Calculations with SevenNet-0 in SevenNet give the density and mean nearest-neighbour distance shown here. The set holds 16 crystals of two elements. The formula fixes the mean atomic mass. It is not an output of the calculations.

```
crystal             density (g/cm³)  mean nearest-neighbour distance (Å)  mean atomic mass (u)
YIn3 (Cu3Au type)               7.1                                 3.29                108.34
Fe3O4 (Fd-3m)                   4.9                                 1.98                 33.08
Ge11C (P3m1)                    5.3                                 2.35                 67.58
PbSe (P6_3/mmc)                 6.4                                 3.04                143.09
PdSe2 (Pa-3)                    7.2                                 2.54                 88.12
TaP2 (C2/m)                     8.3                                 2.48                 80.97
CuAg (Pmma)                     9.5                                 2.70                 85.71
MgCd3 (Cu3Au type)              6.8                                 3.15                 90.38
Si7Ge (R3m)                     2.7                                 2.37                 33.65
FeRu (R-3m)                    10.7                                 2.54                 78.46
CaZn2 (P6/mmm)                  4.3                                 2.82                 56.95
TaRu3 (Cu3Au type)             13.5                                 2.76                121.04
Ni5Pd3 (Pm)                     9.9                                 2.50                 76.59
Hf2Co (I4/mcm)                 12.9                                 2.70                138.64
Ni3Si (Cu3Au type)              7.9                                 2.47                 51.04
NiO (R-3m)                      6.6                                 2.11                 37.35
```

At the top of the range is YIn3, with the largest mean nearest-neighbour distance: 3.29 Å. At the bottom is Fe3O4, with 1.98 Å. Crystals with a larger mean nearest-neighbour distance mostly have a higher mean atomic mass as well. The trend is not strict. Not every crystal fits. CaZn2 has a larger mean nearest-neighbour distance than PdSe2 (2.82 Å against 2.54 Å), but a lower mean atomic mass (56.95 u against 88.12 u). Look also at MgCd3 and Hf2Co. With 3.15 Å, MgCd3 has the larger mean nearest-neighbour distance of the two, while Hf2Co has 2.70 Å. In mean atomic mass, though, MgCd3 comes out lower, with 90.38 u against 138.64 u for Hf2Co.